Table of mean nearest-neighbour distance and longitudinal speed of sound: crystals that contain niobium

Using the unnamed code, the mean nearest-neighbour distance and longitudinal speed of sound of 13 crystals that contain niobium were calculated with r2SCAN. The results are set out in the table below.

```
crystal             mean nearest-neighbour distance (Å)  longitudinal speed of sound (km/s)
NbO2 (C2/m)                                        1.93                                 7.2
TiNbB4 (P6/mmm)                                    1.98                                10.3
HfNbB4 (P6/mmm)                                    2.03                                 8.0
Ti2NbCN2 (I4/mmm)                                  2.13                                 9.6
Ti3NbN4 (Pm-3m)                                    2.14                                 9.7
Ta2NbVC2 (P3m1)                                    2.14                                 6.2
NbAlC2 (P-6m2)                                     2.18                                 8.5
TaNb2VC4 (I-4m2)                                   2.18                                 8.2
NbRu4Mo (C2/m)                                     2.59                                 5.9
HfNbSi2 (R-3m)                                     2.60                                 5.4
Nb5Cr4W (P4/mmm)                                   2.69                                 5.6
NbIr3 (Cu3Au type)                                 2.76                                 5.8
TaNb (P4/mmm)                                      2.86                                 4.4
```

The highest longitudinal speed of sound in the table belongs to TiNbB4, at 10.3 km/s, and the lowest to TaNb, at 4.4 km/s. By and large, the mean nearest-neighbour distance falls as the longitudinal speed of sound rises in this table, so that a higher longitudinal speed of sound usually means a smaller mean nearest-neighbour distance. Compare Ti3NbN4 with NbO2. The longitudinal speed of sound of Ti3NbN4 is 9.7 km/s, that of NbO2 7.2 km/s, and yet the mean nearest-neighbour distance of Ti3NbN4 (2.14 Å) is larger than that of NbO2 (1.93 Å). If we separate the 3 crystals that contain titanium from the rest, we find a mean longitudinal speed of sound of 9.9 km/s for them and of 6.5 km/s for the others.